The table below lists the Debye temperature and bulk modulus of 16 crystals that contain indium, all calculated with LDA in VASP.

```
crystal             elastic Debye temperature (K)  bulk modulus (GPa)
YSc2InN4 (Pmm2)                             670.2               202.2
AlGaIn2Sb4 (Pmm2)                           230.0                51.0
ScInN2 (P3m1)                               408.0               147.8
GaInP2 (P-4m2)                              357.5                79.2
Al2In2SbAs3 (Amm2)                          275.4                61.5
YIn3 (Cu3Au type)                           239.0                69.0
InAg3 (Cu3Au type)                          218.1               120.4
TiInCu2 (Heusler)                           351.9               149.5
GaIn3SbP3 (R3m)                             281.3                65.7
GaInAg2Te4 (I-4)                            180.5                52.0
ScInO3 (R3c)                                520.3               189.4
InN (rock salt)                             507.5               193.5
NaInO (P4/mmm)                              368.8                62.0
InTlSe2 (I4/mcm)                            166.8                35.4
Sc3InN4 (Pm-3m)                             753.1               218.3
ScInCu2O4 (C2/m)                            381.5               152.2
```

- As a broad tendency, the crystals with the higher bulk modulus are also those with the higher Debye temperature, but the tendency admits exceptions.
- One departure from the rule is found in InAg3, whose bulk modulus of 120.4 GPa is higher than the 62.0 GPa of NaInO, while its Debye temperature of 218.1 K is lower than the 368.8 K of NaInO.
- The highest Debye temperature in the table belongs to Sc3InN4 (753.1 K), the lowest to InTlSe2 (166.8 K).